We calculated the density of states near the Fermi level, distance to the site's neighbours and change in volume per atom of 9 point defects in crystals that contain strontium with PBEsol. The runs were done in the unnamed plane-wave code. The table shows the results.

| crystal | crystal structure | defect | DOS within 0.4 eV of the Fermi level (states/eV per atom) | mean distance to neighbours (Å) | change in volume (%) |
|---|---|---|---|---|---|
| SrNiAgAs2 | I-4m2 | 10% P, +2% biaxial strain in the (001) plane | 0.387 | 2.3792 | −0.9 |
| Sr2TiMoO6 | I4/m | Al-doped, cell of 40 atoms | 0.319 | 1.9147 | −1.3 |
| Sr2Cd5Pt5 | Amm2 | 25% Ba | 0.409 | 3.5434 | 0.9 |
| SrPt3P | P4/nmm | Al-doped, cell of 30 atoms | 0.407 | 2.5227 | 0.2 |
| SrCu5 | P6/mmm | 25% Zr | 0.492 | 3.0574 | −3.5 |
| Sr2VReO6 | Fm-3m | 16.7% N | 0.344 | 1.8535 | −0.1 |
| SrPt2Si | P6_222 | Ca-doped, cell of 36 atoms | 0.388 | 3.4799 | −0.4 |
| Sr2VO4 | I4/mmm | Bi-doped, cell of 35 atoms | 0.267 | 2.2180 | 7.0 |
| SrCuO2 | P4/mmm | 12.5% Al | 0.161 | 1.8494 | 0.2 |

The density of states near the Fermi level is highest for SrCu5 with 25% Zr (0.492 states/eV per atom) and lowest for SrCuO2 with 12.5% Al (0.161 states/eV per atom). The density of states near the Fermi level and the distance to the site's neighbours tend to rise together. A higher density of states near the Fermi level mostly goes with a larger distance to the site's neighbours. One exception is Sr2VReO6 with 16.7% N. It has a higher density of states near the Fermi level than Bi-doped Sr2VO4 (0.344 states/eV per atom against 0.267 states/eV per atom), but a smaller distance to the site's neighbours (1.8535 Å against 2.2180 Å). Among the crystals, 4 contain oxygen. On average, their density of states near the Fermi level is 0.273 states/eV per atom. The remaining crystals average 0.417 states/eV per atom. Sr2Cd5Pt5 with 25% Ba and Al-doped SrPt3P have nearly the same density of states near the Fermi level, 0.409 states/eV per atom and 0.407 states/eV per atom. Their distance to the site's neighbours differs clearly: 3.5434 Å against 2.5227 Å.